I ran PET-MAD-S 1.6 calculations in UPET 0.3.1 for 11 crystals of space group P3m1, and the table collects their mean nearest-neighbour distance and density. The mean atomic mass needs no calculation and follows directly from each formula.

```json
[
  {"crystal": "ScAl2BN4", "mean nearest-neighbour distance (Å)": 1.7939, "mean atomic mass (u)": 20.7, "density (g/cm³)": 3.3},
  {"crystal": "Si5SnC6", "mean nearest-neighbour distance (Å)": 1.8976, "mean atomic mass (u)": 27.6, "density (g/cm³)": 4.1},
  {"crystal": "YAl3N4", "mean nearest-neighbour distance (Å)": 1.9248, "mean atomic mass (u)": 28.2, "density (g/cm³)": 3.8},
  {"crystal": "TaSiC2", "mean nearest-neighbour distance (Å)": 1.9572, "mean atomic mass (u)": 58.3, "density (g/cm³)": 7.9},
  {"crystal": "AlIn2N3", "mean nearest-neighbour distance (Å)": 2.0176, "mean atomic mass (u)": 49.8, "density (g/cm³)": 6.0},
  {"crystal": "AlGa3As2N2", "mean nearest-neighbour distance (Å)": 2.0742, "mean atomic mass (u)": 51.8, "density (g/cm³)": 5.2},
  {"crystal": "AlBP2", "mean nearest-neighbour distance (Å)": 2.0861, "mean atomic mass (u)": 24.9, "density (g/cm³)": 2.6},
  {"crystal": "AlIn2SbN2", "mean nearest-neighbour distance (Å)": 2.1439, "mean atomic mass (u)": 67.7, "density (g/cm³)": 6.1},
  {"crystal": "Nb3CrMoN5", "mean nearest-neighbour distance (Å)": 2.1715, "mean atomic mass (u)": 49.7, "density (g/cm³)": 8.1},
  {"crystal": "Zn5CdTe5Se", "mean nearest-neighbour distance (Å)": 2.6192, "mean atomic mass (u)": 96.4, "density (g/cm³)": 5.6},
  {"crystal": "CdPbTe2", "mean nearest-neighbour distance (Å)": 2.9146, "mean atomic mass (u)": 143.7, "density (g/cm³)": 5.8}
]
```

As a rule, the higher the mean atomic mass, the larger the mean nearest-neighbour distance, although the trend is not strict. One case against the trend: for TaSiC2 the mean atomic mass is 58.3 u and the mean nearest-neighbour distance is 1.9572 Å, for AlBP2 the mean atomic mass is 24.9 u and the mean nearest-neighbour distance is 2.0861 Å. The higher mean atomic mass here comes with the smaller mean nearest-neighbour distance. Of all entries, CdPbTe2 has the largest mean nearest-neighbour distance, at 2.9146 Å, and ScAl2BN4 has the smallest, at 1.7939 Å.